The table below lists the interlayer binding energy, layer spacing and mean nearest-neighbour distance of 6 sheets that contain sulfur, all calculated with PET-OMat-S+D3(BJ) in UPET.

| crystal | form | binding energy of the two layers (J/m²) | layer spacing (Å) | mean nearest-neighbour distance (Å) |
|---|---|---|---|---|
| GaInTeS | turned 180°, S over Te | 0.188 | 8.868 | 2.60 |
| MoTeS | turned 180°, Te over Mo | 0.612 | 6.422 | 2.52 |
| WSeS | turned 180°, Se over S | 0.401 | 6.777 | 2.45 |
| WS2 | turned 180°, S over S | 0.390 | 6.603 | 2.41 |
| MoS2 | turned 180°, S over S | 0.343 | 6.584 | 2.40 |
| PtS2 | turned 180°, S over S | 0.255 | 5.923 | 2.39 |

The largest mean nearest-neighbour distance in the table belongs to GaInTeS, at 2.60 Å, and the smallest to PtS2, at 2.39 Å. The mean nearest-neighbour distance and the layer spacing tend to move together. A larger mean nearest-neighbour distance usually comes with a larger layer spacing, but not in every case. The tendency does not always hold. For MoTeS the mean nearest-neighbour distance is 2.52 Å, for WS2 it is 2.41 Å. The layer spacing of MoTeS is 6.422 Å, which is smaller than the 6.603 Å of WS2.